We calculate the band gap and effective hole mass of 7 crystals that contain oxygen. We use RPBE and run the calculations in SIESTA 5.4.2. The table below shows the results. The geometries are those relaxed with PBEsol, not with the method used for the values. Mean atomic mass is a property of the formula. It is not an output of the calculations. Expect the band gaps from RPBE to be smaller than measured ones, as they usually are.

| crystal | structure | band gap (eV) | hole mass (mₑ) | mean atomic mass (u) |
|---|---|---|---|---|
| Li4ZrTiSi2O10 | P4mm | 3.313 | 1.614 | 21.3 |
| HfSi3O8 | P3 | 5.569 | 1.520 | 32.6 |
| Y2TaNbO8 | P-1 | 3.508 | 1.868 | 48.3 |
| Ta2Zn2O7 | Fd-3m | 2.109 | 1.323 | 55.0 |
| YTaO4 | P2/c | 4.037 | 1.944 | 55.6 |
| VGaPb2O6 | Pmm2 | 0.996 | 0.578 | 63.1 |
| TiSnPb2O6 | P4mm | 1.704 | 0.692 | 67.7 |

- As a rule, a larger band gap comes with a larger effective hole mass. The rule is a tendency, not a law.
- Y2TaNbO8 has a band gap of 3.508 eV and an effective hole mass of 1.868 mₑ. HfSi3O8 has a larger band gap, 5.569 eV. Its effective hole mass, 1.520 mₑ, is nonetheless smaller. This pair goes against the trend.
- The band gap of HfSi3O8 is 5.569 eV. This is the largest value here. The smallest value belongs to VGaPb2O6, at 0.996 eV.